Shear modulus and minimum optical phonon frequency of crystals that contain tantalum

This table brings together 11 crystals that contain tantalum and their shear modulus and minimum optical phonon frequency. The numbers come from PET-MAD-S 1.6 calculations run in UPET.

```
crystal	structure	shear modulus (GPa)	min. optical phonon at Γ (cm⁻¹)
Ta2Nb5VN8	P3m1	39.75	24.72
TaRuWC	P-6m2	119.84	42.78
Ta4NbC5	P-6m2	100.06	44.40
TaMoSi2	R-3m	62.14	70.83
Ta2NbWS8	P2/m	66.58	74.57
Ta2Mo2Si7Ge	P4mm	156.68	86.07
TiTa5C6	Cmmm	153.36	86.46
Ta2W2Si5Ge3	Pm	142.31	116.44
Ta2NbSi6	C222	139.78	128.57
TaIr3	Cu3Au type	208.88	134.40
TaW2N3	R32	148.13	145.30
```

The shear modulus ranges from 39.75 GPa for Ta2Nb5VN8 up to 208.88 GPa for TaIr3. A higher shear modulus mostly goes with a higher minimum optical phonon frequency here, although the trend is not strict. Not every crystal fits, though. Ta2Mo2Si7Ge has a higher shear modulus than Ta2NbSi6 (156.68 GPa against 139.78 GPa), yet a lower minimum optical phonon frequency (86.07 cm⁻¹ against 128.57 cm⁻¹). The 4 crystals that contain niobium have a mean shear modulus of 86.54 GPa. The others average 141.62 GPa.

Keep in mind that these calculations say nothing about whether every crystal here can be made, and some are known only on paper.